The following table gives calculated values for the band gap and volume per atom of 6 crystals that contain aluminium. The calculations were carried out in VASP with SCAN0.

```
crystal   structure  band gap (eV)  volume per atom (Å³)
CaAl2Te4      P-42m            2.8                 36.51
AlN        P4_2/mnm            6.5                 10.61
Al2CdTe4      P-42m            3.1                 32.22
Al2HgTe4      P-42m            2.3                 31.90
GaAlN2         Cmmm            5.4                 11.14
ZnAl2Te4      P-42m            3.2                 30.23
```

Of the crystals in the table, AlN has the largest band gap, 6.5 eV, and Al2HgTe4 has the smallest, 2.3 eV. When we compare volume per atom and band gap, we find that they tend to move in opposite directions: a larger volume per atom mostly goes with a smaller band gap. The tendency does not hold for every pair. Compare CaAl2Te4 and Al2HgTe4: CaAl2Te4 has the larger volume per atom (36.51 Å³ against 31.90 Å³), while its band gap is larger (2.8 eV against 2.3 eV).